Take 9 crystals of space group Cm that contain antimony. Their density, volume per atom and formation energy, as listed below, were obtained from PBE calculations in VASP.

```
crystal          density (g/cm³)  volume per atom (Å³)  formation energy (eV/atom)
Al3Ga2SbP4                  3.44                22.464                     −0.4244
Mg6Sb3As                    3.83                25.407                     −0.4145
Na2BiSbTeS3                 4.77                26.106                     −0.6195
Al2GaBSb4                   4.79                26.949                      0.0698
AlGa3Sb2As2                 4.84                26.986                     −0.2276
Al2Ga2In4Sb3As5             4.99                28.957                     −0.2212
In4SbAsP2                   5.03                29.602                     −0.1714
AlInB4Sb6                   5.52                22.938                      0.4245
In4BSb5                     5.57                32.153                      0.0865
```

In the table, In4BSb5 has the largest volume per atom. That value is 32.153 Å³. At the other end sits Al3Ga2SbP4, with 22.464 Å³. Put the volume per atom next to the density. Where the volume per atom is larger, the density is mostly higher as well. Compare Al2GaBSb4 with AlInB4Sb6. The volume per atom is 26.949 Å³ for Al2GaBSb4 and 22.938 Å³ for AlInB4Sb6. The density is 4.79 g/cm³ for Al2GaBSb4 and 5.52 g/cm³ for AlInB4Sb6. So here the trend breaks, since the density of Al2GaBSb4 is lower. Density is the mean atomic mass divided by the volume per atom. With mass in u and volume in Å³, we multiply by 1.6605 to get g/cm³. 4 of the crystals contain indium. Their average volume per atom comes to 28.413 Å³. The other crystals average 25.582 Å³.